A worked example: density, effective electron mass, mean nearest-neighbour distance and formation energy in crystals of four elements

We calculated the density, effective electron mass, mean nearest-neighbour distance and formation energy of 9 crystals of four elements with MS-B86bl, running the calculations in VASP. The table gathers the results.

| crystal | structure | density (g/cm³) | electron mass (mₑ) | mean nearest-neighbour distance (Å) | formation energy (eV/atom) |
|---|---|---|---|---|---|
| YScCO | P6_3mc | 4.28 | 0.81 | 2.188 | -1.81 |
| Sr2ZrHfO6 | I4/m | 6.39 | 0.65 | 2.196 | -3.25 |
| YGaCO | P6_3mc | 5.60 | 0.60 | 2.073 | -1.32 |
| YAlCO | P6_3mc | 4.41 | 0.48 | 2.011 | -1.66 |
| YInCO | P6_3mc | 6.04 | 0.27 | 2.244 | -1.11 |
| Ga2Cu2SeS3 | C2 | 4.66 | 0.13 | 2.320 | -0.46 |
| GaCuSeS | Cc | 4.95 | 0.10 | 2.332 | -0.44 |
| Ga2Cu2Se3S | C2 | 5.21 | 0.07 | 2.350 | -0.42 |
| Ga2InAsP2 | I-4m2 | 4.64 | 0.07 | 2.443 | -0.30 |

In YAlCO 0.48 mₑ, YGaCO 0.60 mₑ, YInCO 0.27 mₑ, a single element moves down its group at each step, yet the effective electron mass goes up at some steps and down at others. There is a tendency here, though not a strict law. A higher formation energy generally goes with a smaller effective electron mass. Not every pair follows this rule. YScCO has a higher formation energy than Sr2ZrHfO6 (-1.81 eV/atom against -3.25 eV/atom), yet its effective electron mass is larger: 0.81 mₑ against 0.65 mₑ.